Here 10 arsenic-doped crystals that contain germanium are set side by side by their substitution energy and distance to the site's neighbours. Every value was computed with LDA using GPAW.

| crystal | crystal structure | defect | substitution energy (eV) | mean distance to neighbours (Å) |
|---|---|---|---|---|
| SiGe | R-3m | As-doped, cell of 28 atoms | 0.5 | 2.4534 |
| Si11Ge | P3m1 | As-doped, cell of 36 atoms | 0.4 | 2.4184 |
| Si2Ge | P3m1 | As-doped, cell of 48 atoms | 0.4 | 2.4520 |
| Ge7Sn | P3m1 | As-doped, cell of 32 atoms | 0.4 | 2.5241 |
| Si5Ge | P2/m | As-doped, cell of 24 atoms | 0.3 | 2.4338 |
| Si9Ge | R3m | As-doped, cell of 40 atoms | 0.3 | 2.4189 |
| Si7Ge | R3m | As-doped, +1% biaxial strain in the (0001) plane, cell of 32 atoms | 0.3 | 2.4261 |
| Si2GeSn | P3m1 | As-doped, cell of 32 atoms | 0.1 | 2.5567 |
| SiGe7 | R3 | As-doped, cell of 32 atoms | 0.1 | 2.5028 |
| Ti4GeC3 | P-43m | As-doped, cell of 32 atoms | -1.8 | 2.3874 |

The distance to the site's neighbours spans a range from 2.3874 Å for As-doped Ti4GeC3 up to 2.5567 Å for As-doped Si2GeSn. Knowing the substitution energy of a crystal here says little about its distance to the site's neighbours, as the two do not follow each other in any clear way.

Here the defects carry no charge, and their energies are calculated for exchange of atoms with the pure elements.